For 14 crystals of two elements, the minimum direct gaps were calculated with r2SCAN, using Quantum ESPRESSO. The results are gathered in the table below. The crystal structures were relaxed beforehand with PBE+D3(BJ), a different method from the one used for these values. We should keep in mind that the mean atomic mass is taken from the formula. It is not a calculated result.

| crystal | minimum direct gap (eV) | mean atomic mass (u) |
|---|---|---|
| MgBr2 (CdI2 type) | 5.095 | 61.4 |
| HfCl4 (P2/c) | 4.203 | 64.1 |
| CdCl2 (R-3m) | 4.072 | 61.1 |
| CdCl2 (P-4m2) | 3.329 | 61.1 |
| AgI (rock salt) | 3.112 | 117.4 |
| SiS2 (P4_2/nmc) | 2.320 | 30.7 |
| PtO2 (CdI2 type) | 2.224 | 75.7 |
| HfS3 (P2_1/m) | 1.371 | 68.7 |
| NbCl4 (C2/m) | 1.274 | 46.9 |
| ZnO (P4_2/mnm) | 1.240 | 40.7 |
| ZnO (wurtzite) | 1.237 | 40.7 |
| CuBr (zinc blende) | 1.003 | 71.7 |
| TiS3 (P2_1/m) | 0.590 | 36.0 |
| HgO (Imm2) | 0.412 | 108.3 |

For these crystals the mean atomic mass does not follow the minimum direct gap in any clear way. The minimum direct gap of MgBr2, 5.095 eV, is the largest in the table, while that of HgO, 0.412 eV, is the smallest. The 4 crystals that contain chlorine have a mean minimum direct gap of 3.220 eV, while the others average 1.860 eV.